## Crystals of space group P-6m2 that contain bismuth compared by band gap and formation energy

I run PBEsol calculations in Quantum ESPRESSO 7.5 for 7 crystals of space group P-6m2 that contain bismuth, and the table shows the resulting band gap and formation energy. Unlike the other columns, the mean atomic mass follows directly from the formula.

```
crystal,band gap (eV),formation energy (eV/atom),mean atomic mass (u)
Sc2AlBiO6,1.8,-2.586,42.2
GaInBi2O6,1.3,-1.416,69.8
BaLiBi,0.3,-0.817,117.8
In2Bi,0.0,0.019,146.2
Li6BiN,0.0,-0.248,33.1
Ag2AuBi,0.0,0.160,155.4
Ba6LiBiN2,0.0,-0.563,106.8
```

Of all the crystals here, Ag2AuBi comes out with the highest formation energy (0.160 eV/atom), while Sc2AlBiO6 has the lowest (-2.586 eV/atom). The band gap and the formation energy mostly run against each other. A larger band gap usually comes with a lower formation energy.